The mean nearest-neighbour distance, maximum zone-centre phonon frequency without LO shift and minimum optical phonon frequency shown below for 9 crystals of space group Amm2 that contain hydrogen were calculated with MACE-MPA-0, with every run done in MACE.

| crystal | mean nearest-neighbour distance (Å) | max. phonon at Γ, no LO shift (cm⁻¹) | min. optical phonon at Γ (cm⁻¹) |
|---|---|---|---|
| ZrTiFe2H2 | 1.88 | 1183.7 | 102 |
| TaCrH | 1.88 | 1399.4 | 171 |
| HfTiFe2H2 | 1.87 | 1098.2 | 98 |
| TiCrH | 1.83 | 1589.4 | 159 |
| YTi2CoH6 | 1.83 | 1492.4 | 93 |
| TaNiH | 1.81 | 1021.3 | −197 |
| Zr2VCoH6 | 1.79 | 1714.4 | −44 |
| MgFeSn2H6 | 1.66 | 2698.2 | −420 |
| MgCuSn2H6 | 1.61 | 3439.1 | −487 |

There is a general trend for the mean nearest-neighbour distance and the minimum optical phonon frequency to rise together, although it does not hold for every crystal. The rule does not hold for every pair. Although HfTiFe2H2 has the larger mean nearest-neighbour distance (1.87 Å, compared with 1.83 Å for TiCrH), its minimum optical phonon frequency of 98 cm⁻¹ is lower than the 159 cm⁻¹ of TiCrH. A negative value in this table stands for an imaginary phonon frequency. An imaginary frequency means that the structure is not stable in this form. These results say nothing about whether each crystal can be made, and some of them exist only on paper.